Crystals of space group P4mm and their minimum direct gaps

We calculated the minimum direct gaps of 9 crystals of space group P4mm with WC, using FLEUR MaX-R8.1, and the results are listed below. All structures used here were first relaxed with PBE. We list the mean atomic mass for reference. It is obtained from the formula alone.

```
crystal	mean atomic mass (u)	minimum direct gap (eV)
ScAl2GaN4	28.08	0.7
MgCd2SnO4	53.98	0.9
BaSr2AsP	83.69	1.2
BaMg2AsP	58.37	1.2
NaBiBr2F2	71.63	1.5
BaCa2AsP	64.68	1.7
BaTiO3	46.64	2.3
PbTiO3	60.61	2.8
MgTiO3	24.03	3.1
```

In this table there is no clear relation between minimum direct gap and mean atomic mass. Among these crystals, MgTiO3 has the largest minimum direct gap (3.1 eV) and ScAl2GaN4 the smallest (0.7 eV). Taking only the 3 crystals that contain titanium, the mean minimum direct gap comes to 2.7 eV. The rest of the table gives 1.2 eV.